Table of formation energy and mean nearest-neighbour distance for crystals of space group R3m

Here are 7 crystals of space group R3m with their formation energy and mean nearest-neighbour distance. The values come from PBE calculations run in CP2K.

```
crystal	formation energy (eV/atom)	mean nearest-neighbour distance (Å)
V3CrO6	-1.8850	1.75
Ti2CN	-0.9132	2.01
Hf2CN	-1.0789	2.13
Zr2CN	-0.9454	2.17
HfTi2Nb2N5	-1.4923	2.18
AlAuTeS	-0.4079	2.41
AlIn3As4	-0.2859	2.60
```

Of all the crystals here, V3CrO6 has the smallest mean nearest-neighbour distance, 1.75 Å, and AlIn3As4 the largest, 2.60 Å. Formation energy and mean nearest-neighbour distance tend to move together here. The crystals with a higher formation energy mostly show a larger mean nearest-neighbour distance. Ti2CN and HfTi2Nb2N5 go against this. Ti2CN has the higher formation energy of the two (-0.9132 eV/atom against -1.4923 eV/atom), yet its mean nearest-neighbour distance is smaller: 2.01 Å against 2.18 Å.